The table below lists the band gaps of 8 crystals that contain sulfur, calculated with PBE0 in the unnamed plane-wave code. The crystal structures used here had been relaxed beforehand with r2SCAN. The mean atomic mass in the table is not a result of the calculations but follows directly from the formula.

```
crystal           band gap (eV)  mean atomic mass (u)
HgPbS2 (I4/mcm)             1.1                 118.0
CdHgSeS (Pmm2)              1.5                 106.0
In2TeS (Fmmm)               0.9                  97.3
CdPbS2 (I4/mcm)             0.9                  95.9
In2Cu2SeS3 (C2)             1.7                  66.5
CsFeS2 (Immm)               3.4                  63.2
Rb2MnS2 (Ibam)              3.5                  58.0
Zn2BeSe2S (P3m1)            3.7                  55.0
```

We can see a general tendency here: where the mean atomic mass is higher, the band gap is mostly smaller. Looking closely, CdHgSeS and CdPbS2 do not fit the pattern. The mean atomic mass is 106.0 u for CdHgSeS and 95.9 u for CdPbS2, while the band gap is 1.5 eV for CdHgSeS and 0.9 eV for CdPbS2, so the band gap of CdHgSeS is larger.